For this exercise we took 9 crystals of space group Cm that contain phosphorus and calculated their volume per atom and band gap with PBEsol, using the unnamed plane-wave code. The results are in the table. We did not calculate the mean atomic mass. It came straight from the formula of each crystal. Band gaps from PBEsol usually fall below the measured values.

| crystal | volume per atom (Å³) | band gap (eV) | mean atomic mass (u) |
|---|---|---|---|
| Al4SbP3 | 22.366 | 0.61 | 40.3 |
| Al5In3P8 | 22.142 | 1.38 | 45.4 |
| Al3Ga2InAs3P3 | 22.278 | 1.26 | 54.4 |
| Ga4SbP3 | 21.998 | 0.28 | 61.7 |
| Ga2In2SbP3 | 24.630 | 0.00 | 73.0 |
| Ag10P2S8I3Cl | 22.186 | 0.97 | 75.6 |
| In4SbP3 | 27.487 | 0.00 | 84.2 |
| Ga4BiSbAsP | 25.555 | 0.00 | 89.4 |
| GaIn7Sb7P | 32.499 | 0.00 | 109.8 |

We then looked at a series in which one element moved down its group while the rest stayed the same: Al4SbP3 0.61 eV, Ga4SbP3 0.28 eV, In4SbP3 0.00 eV. Here the band gap fell each time. The volume per atom and the band gap tended to move in opposite directions. Crystals whose volume per atom was larger mostly had a band gap that was smaller. Not all crystals followed this. Compared with Ga4SbP3, Al3Ga2InAs3P3 had a larger volume per atom, 22.278 Å³ against 21.998 Å³, and still a larger band gap, 1.26 eV against 0.28 eV.